For each of 10 crystals of space group P4/mmm, the workflow calculated the longitudinal speed of sound and Fermi velocity with PBEsol, using VASP 6.6.1. The results are collected in the following table.

\begin{tabular}{lrr}
\hline
crystal & longitudinal speed of sound (km/s) & mean Fermi velocity (×10⁵ m/s) \\
\hline
MgCd & 3.454 & 12.41 \\
TaNbAg2 & 4.313 & 4.94 \\
InPt2Ir & 4.504 & 4.74 \\
ZrTaGe2 & 4.878 & 4.57 \\
InMo3 & 5.347 & 3.31 \\
Co2AgMo & 5.717 & 2.28 \\
TaSF2 & 5.786 & 5.20 \\
AlRh2Ir & 5.807 & 3.70 \\
NbRhIr2 & 5.996 & 6.10 \\
HfTiCO & 6.902 & 6.30 \\
\hline
\end{tabular}

The highest longitudinal speed of sound in this set belongs to HfTiCO (6.902 km/s), and the lowest longitudinal speed of sound belongs to MgCd (3.454 km/s). The Fermi velocity gives little indication of the longitudinal speed of sound here, since the two do not follow each other in any clear way.